### Results for crystals that contain phosphorus: volume per atom and density

Using VASP 6.6.1 with PBE, we calculated the volume per atom and density of 20 crystals that contain phosphorus. The table summarizes the values. The mean atomic mass in the table is not a result of the calculations. It follows directly from the formula.

```
crystal      structure  volume per atom (Å³)  density (g/cm³)  mean atomic mass (u)
AlB4P5              Cm                13.312              2.8                    23
InB4P5              Cm                13.948              3.7                    31
Al2GaP3           Cmcm                20.209              3.0                    36
CaZrPN             R3m                16.965              4.3                    44
Ga2InBP4          P3m1                19.799              4.1                    49
AlGa3AsP3           Cm                21.517              3.9                    50
AlGaInP3            Cc                22.537              3.7                    51
NaPSe2            C2/m                28.168              3.1                    53
AlGa3In2P6          Pm                22.608              4.0                    54
Zn3Ge3P4Br4       Imm2                24.627              4.1                    61
AlGa3Sb2P2        Pmm2                25.184              4.5                    68
Ga3In3SbP5          Pm                25.017              4.6                    69
Ga2SbP          Pmn2_1                25.085              4.8                    73
MgAuP             Pnma                17.942              7.8                    84
In6SbAs2P3        P31m                29.051              5.0                    88
TaNbAsP             Cm                16.790              9.4                    95
Au2P3             C2/m                19.520              8.3                    97
GaIn5Sb4P2          Cm                31.912              5.2                    99
Cs2HfAsP          Immm                41.028              4.5                   110
Ba4Bi2PN          Amm2                36.051              5.8                   127
```

In most cases, a higher mean atomic mass goes together with a higher density. One exception: Cs2HfAsP has a higher mean atomic mass than MgAuP (110 u against 84 u), while the density of Cs2HfAsP is lower (4.5 g/cm³ against 7.8 g/cm³).

The volume per atom explains the result. At 41.028 Å³, the atoms of Cs2HfAsP take up more room than those of MgAuP, at 17.942 Å³. Since density is mean atomic mass divided by volume per atom, this makes Cs2HfAsP the less dense crystal despite its heavier atoms. Another exception is NaPSe2 compared with CaZrPN. The mean atomic mass of NaPSe2 is higher, at 53 u versus 44 u, but its density (3.1 g/cm³) is lower than that of CaZrPN (4.3 g/cm³). NaPSe2 has heavier atoms than CaZrPN, which on its own would raise its density. Its atoms, however, take up more room: 28.168 Å³ per atom for NaPSe2 against 16.965 Å³ for CaZrPN. Because density is the ratio of mass to volume per atom, the volume difference decides the comparison. Of the crystals in the table, TaNbAsP has the highest density, at 9.4 g/cm³, and AlB4P5 has the lowest, at 2.8 g/cm³. The 6 crystals that contain aluminium have a mean density of 3.6 g/cm³. For the others, the mean is 5.3 g/cm³.

As a rule, PBE produces slightly larger volumes than measured, and the densities come out correspondingly low. The calculations do not establish that every crystal here can be made, and a few exist only on paper.